Fermi velocity, lattice parameter a and density of states near the Fermi level of crystals of the Cu3Au type

Listed are 8 crystals of the Cu3Au type with their Fermi velocity, lattice parameter a and density of states near the Fermi level, as calculated with PBE+SOC in VASP.

```
crystal  mean Fermi velocity (×10⁵ m/s)  a (Å)  DOS within 0.2 eV of the Fermi level (states/eV per atom)
InCu3                            11.411  3.865                                                        0.3
InAg3                            12.168  4.233                                                        0.3
InAu3                            11.391  4.221                                                        0.3
Al3In                            12.184  4.251                                                        0.5
Al3Ni                             6.958  3.847                                                        0.5
AgMo3                             6.045  3.992                                                        0.6
HfRh3                             4.134  3.938                                                        0.9
Nb3Ag                             3.593  4.167                                                        1.3
```

In most cases the Fermi velocity is lower where the density of states near the Fermi level is higher. Although the density of states near the Fermi level of Al3In is higher than that of InAu3 (0.5 states/eV per atom against 0.3 states/eV per atom), its Fermi velocity is higher (12.184 ×10⁵ m/s against 11.391 ×10⁵ m/s). Down the group the Fermi velocity neither rises nor falls steadily: InCu3 11.411 ×10⁵ m/s, InAg3 12.168 ×10⁵ m/s, InAu3 11.391 ×10⁵ m/s.